A survey of crystals that contain tungsten: computed longitudinal speed of sound, transverse speed of sound, mean nearest-neighbour distance and shear modulus

Gathered in the table are 12 crystals that contain tungsten, together with their longitudinal speed of sound, transverse speed of sound, mean nearest-neighbour distance and shear modulus as calculated with SevenNet using SevenNet-l3i5.

```
crystal,structure,longitudinal speed of sound (km/s),transverse speed of sound (km/s),mean nearest-neighbour distance (Å),shear modulus (GPa)
Fe3W,Fm-3m,5.38,2.47,2.540,70.8
W5SiB2,I4/mcm,5.48,2.55,2.328,101.0
W2SiGeO8,Cmm2,6.81,3.60,1.886,101.2
Ru3WO8,Immm,6.67,2.87,1.947,62.6
NbWSiC,R3m,5.31,2.60,2.275,65.0
Hf2TaWO8,Cmm2,5.80,2.87,2.037,76.4
NiPt4WMoSi5,Pm,4.63,2.00,2.432,46.8
Ta2W2Si7Ge,Pm,6.01,3.09,2.637,92.2
ZrAlWC,P3m1,4.93,2.55,2.346,55.9
TiAl6W,P4/mmm,5.77,2.59,2.699,35.6
WMoN2,Pmc2_1,6.21,2.96,2.180,108.3
TiWCN,R3m,6.51,2.89,2.134,87.6
```

- In most of these crystals a higher longitudinal speed of sound is matched by a higher transverse speed of sound, although this holds as a tendency rather than a rule.
- One pair that goes against it is Ru3WO8 and Ta2W2Si7Ge. Although Ru3WO8 has the higher longitudinal speed of sound, 6.67 km/s compared with 6.01 km/s, its transverse speed of sound of 2.87 km/s is lower than the 3.09 km/s of Ta2W2Si7Ge.
- Those 3 crystals in the table that contain oxygen show a mean transverse speed of sound of 3.11 km/s, the rest one of 2.63 km/s.
- The transverse speed of sound spans the range from 2.00 km/s for NiPt4WMoSi5 to 3.60 km/s for W2SiGeO8.